Calculated minimum direct gaps of crystals that contain hafnium

For 19 crystals that contain hafnium, the table reports minimum direct gaps as obtained from calculations with r2SCAN. These calculations were carried out in GPAW. Unlike the other columns, the mean atomic mass comes from the formula alone.

\begin{tabular}{lrrr}
\hline
crystal & structure & mean atomic mass (u) & minimum direct gap (eV) \\
\hline
Hf3N2O3 & Cmcm & 76 & 3.919 \\
Hf2SnPb3O9 & P4/mmm & 83 & 2.978 \\
HfTi7O16 & P1 & 32 & 2.804 \\
KLaHf2O6 & I-42m & 63 & 4.609 \\
Sr3HfTi2O9 & P-3m1 & 45 & 2.910 \\
HfZn4SiO8 & I-4 & 43 & 3.119 \\
HfGe3O8 & C2/m & 44 & 2.667 \\
HfTi2SiO8 & C2/m & 36 & 2.270 \\
Zr2HfGeO8 & Amm2 & 47 & 3.188 \\
HfSnO4 & P2/c & 60 & 4.232 \\
Hf2TiPb3O9 & P4/mmm & 78 & 2.049 \\
Hf2SiPbO8 & Pm & 60 & 2.021 \\
Sr2ZrHfO6 & P4/mmm & 54 & 4.351 \\
Ba3HfSn2O9 & Cmmm & 65 & 3.143 \\
Hf2GeO6 & C222 & 58 & 5.118 \\
Ba4ZrHf3S12 & P-1 & 78 & 1.490 \\
CaZrHfPbO6 & F-43m & 61 & 3.701 \\
HfSi2GeO8 & C2 & 36 & 5.225 \\
Ba3Zr2HfO9 & P4/mmm & 61 & 4.007 \\
\hline
\end{tabular}

The minimum direct gap and the mean atomic mass do not appear to be related in any clear way in these data. Of the crystals listed, HfSi2GeO8 has the largest minimum direct gap, at 5.225 eV. The smallest minimum direct gap belongs to Ba4ZrHf3S12, at 1.490 eV.